**Formation energy, density and mean nearest-neighbour distance for crystals of space group Immm**

Calculations with PBEsol in VASP gave the formation energy, density and mean nearest-neighbour distance shown here. The set covers 10 crystals of space group Immm.

| crystal | formation energy (eV/atom) | density (g/cm³) | mean nearest-neighbour distance (Å) |
|---|---|---|---|
| InBi2N3 | 0.51 | 10.43 | 2.38 |
| Ni4Rh | 0.04 | 10.07 | 2.44 |
| Hg2PbTeSe2 | −0.19 | 9.38 | 2.84 |
| Cd3Te2Se | −0.32 | 7.29 | 2.88 |
| Co2Pd3Si10 | −0.42 | 5.55 | 2.34 |
| SnPb2TeSe2 | −0.44 | 7.75 | 3.03 |
| MgCd2Se3 | −0.72 | 6.18 | 2.77 |
| ZrNbB4 | −0.94 | 6.58 | 2.02 |
| Zr4HfN5 | −1.97 | 8.70 | 2.26 |
| Ca2Mg2CdO5 | −2.51 | 4.51 | 2.20 |

A higher formation energy usually goes with a higher density in this table. Co2Pd3Si10 goes against this. Its formation energy is higher than that of Zr4HfN5 (−0.42 eV/atom against −1.97 eV/atom). Yet its density is lower (5.55 g/cm³ against 8.70 g/cm³).